This table holds 8 crystals of space group Immm. Its columns give the formation energy and Drude plasma energy. All values came from PBEsol calculations in Quantum ESPRESSO 7.5.

```
crystal,formation energy (eV/atom),Drude plasma energy (eV)
LiSc3,0.12,2.767
TiNbB4,-0.98,6.648
Hf2TiN3,-1.94,7.474
ScZr2N3,-2.06,7.014
ZrVB4,-0.84,5.170
PtRu2,0.00,7.019
Li3Sc,0.19,2.811
NbMoB4,-0.57,6.541
```

Drude plasma energy and formation energy tended to move in opposite directions. A higher Drude plasma energy usually came with a lower formation energy. An exception appeared with PtRu2. Its Drude plasma energy of 7.019 eV exceeded the 6.648 eV of TiNbB4. Its formation energy of 0.00 eV/atom was nonetheless higher than that of TiNbB4, which was −0.98 eV/atom. The formation energy ranged from −2.06 eV/atom for ScZr2N3 to 0.19 eV/atom for Li3Sc.